### The density, minimum direct gap and lattice parameter a of crystals of space group P-4, as calculated

The table lists density, minimum direct gap and lattice parameter a for 9 crystals of space group P-4. I calculated every value with PBEsol, running Quantum ESPRESSO.

```
crystal     density (g/cm³)  minimum direct gap (eV)   a (Å)
ScGaP2O8                2.5                     5.05  5.1416
ScGaAs2O8               3.0                     3.96  5.2895
ScGaN2O8                3.1                     3.93  4.6832
Y2CuAgCl8               3.4                     2.97  6.2534
Al2CuAgCl8              2.7                     2.48  5.5826
Sc2CuAgCl8              2.8                     2.28  5.5719
TaNb2VO10               5.1                     2.17  6.8413
In2CuAgCl8              3.4                     1.28  5.5379
AlGa3In4N8              6.4                     0.57  4.7243
```

The largest lattice parameter a belongs to TaNb2VO10 (6.8413 Å), while ScGaN2O8 has the smallest (4.6832 Å). For these crystals, the lattice parameter a does not follow the minimum direct gap in any obvious way. In the series ScGaN2O8 4.6832 Å, ScGaP2O8 5.1416 Å, ScGaAs2O8 5.2895 Å, only one element changes, moving down its group, and the lattice parameter a goes up every time. The 4 crystals that contain gallium have a mean lattice parameter a of 4.9596 Å, and the others one of 5.9574 Å.